For 9 oxygen vacancies, the maximum shift of a host atom and outward shift of the neighbours were calculated in SevenNet 0.13.0 with SevenNet-l3i5. The results are tabulated here.

```
crystal    crystal structure                                               defect  max. shift of a host atom (Å)  mean outward shift of neighbours (Å)
NaCuO                 I4/mmm                          O vacancy, cell of 35 atoms                          0.118                                -0.108
Zr3HfO8                I-42m  O vacancy (next to 1 Hf and 1 Zr), cell of 23 atoms                          0.131                                -0.069
ZrHfO4                P2_1/m            O vacancy (site 1 of 4), cell of 23 atoms                          0.161                                -0.065
HfTiSO                  P3m1                          O vacancy, cell of 35 atoms                          0.204                                -0.088
TiSiN2O                   Cc                          O vacancy, cell of 29 atoms                          0.276                                -0.209
CoSnBi2O6                 R3            O vacancy (site 2 of 2), cell of 29 atoms                          0.308                                 0.001
IrWO5                   Amm2            O vacancy (next to 2 W), cell of 27 atoms                          0.350                                 0.059
NbSbO5                    Cc           O vacancy (next to 2 Sb), cell of 27 atoms                          0.355                                 0.042
WMoO6                   P4cc           O vacancy (next to 1 Mo), cell of 31 atoms                          0.511                                 0.511
```

Range of the outward shift of the neighbours: from -0.209 Å for the O vacancy in TiSiN2O to 0.511 Å for the O vacancy in WMoO6. In most cases, the outward shift of the neighbours is larger where the maximum shift of a host atom is larger. The O vacancy in TiSiN2O runs against this: its maximum shift of a host atom is larger than that of the O vacancy in Zr3HfO8 (0.276 Å against 0.131 Å), yet its outward shift of the neighbours is smaller (-0.209 Å against -0.069 Å).